**The work function and mean nearest-neighbour distance of films with (001) faces that contain gold**

I ran r2SCAN calculations in VASP for 7 films with (001) faces that contain gold, and the table below gives the work function and mean nearest-neighbour distance that came out of them.

<table>
<tr><th>crystal</th><th>crystal structure</th><th>film</th><th>work function (eV)</th><th>mean nearest-neighbour distance (Å)</th></tr>
<tr><td>BeAu(001)</td><td>P2_13</td><td>9.3 Å</td><td>4.74</td><td>2.38</td></tr>
<tr><td>GaAu(001)</td><td>Pnma</td><td>9.4 Å</td><td>4.29</td><td>2.62</td></tr>
<tr><td>NiAuSn(001)</td><td>I4/mmm</td><td>18.8 Å</td><td>4.53</td><td>2.67</td></tr>
<tr><td>Au2Pt4Mo3(001)</td><td>–</td><td>12 Å, Au at the surface</td><td>5.23</td><td>2.73</td></tr>
<tr><td>CuAgAu2Sn2(001)</td><td>Immm</td><td>20.3 Å</td><td>4.64</td><td>2.78</td></tr>
<tr><td>AuSn4(001)</td><td>Ccce</td><td>13.0 Å</td><td>4.26</td><td>2.79</td></tr>
<tr><td>Au8Pt(001)</td><td>I4/mmm</td><td>4.1 Å</td><td>5.41</td><td>2.80</td></tr>
</table>

Between the work function and the mean nearest-neighbour distance I can see no clear relation in this table.